## Mean nearest-neighbour distance and longitudinal speed of sound of crystals that contain oxygen

This table holds the calculated mean nearest-neighbour distance and longitudinal speed of sound of 13 crystals that contain oxygen. The calculations were done in SevenNet at the SevenNet-0 level.

```
crystal     structure  mean nearest-neighbour distance (Å)  longitudinal speed of sound (km/s)
Rb2PbSeSO6       R-3m                                1.986                               2.930
PbSO4          Pmn2_1                                1.661                               3.363
LuTaO4         P2_1/c                                1.989                               3.994
CsKZnS2O6         R3m                                1.874                               4.051
SrTi2PbO6        Pmm2                                1.998                               4.282
TiSiP2O            Cc                                1.936                               4.324
Fe2TeSO8F2         C2                                1.752                               4.668
HfTiPb2O6       Fm-3m                                2.170                               5.194
Ba2TiPbO6      P4/mmm                                2.210                               5.574
HfGeSn2O8          Cm                                1.994                               5.808
ScIn3O6           R-3                                2.129                               6.100
KLaTi2O6         Pmm2                                2.066                               6.402
MgO         rock salt                                2.127                               8.431
```

Crystals with a larger mean nearest-neighbour distance mostly have a higher longitudinal speed of sound as well. LuTaO4 and Fe2TeSO8F2 go against this tendency. With a mean nearest-neighbour distance of 1.989 Å, LuTaO4 is above Fe2TeSO8F2 (1.752 Å), while the longitudinal speed of sound of LuTaO4, 3.994 km/s, is lower than that of Fe2TeSO8F2, 4.668 km/s.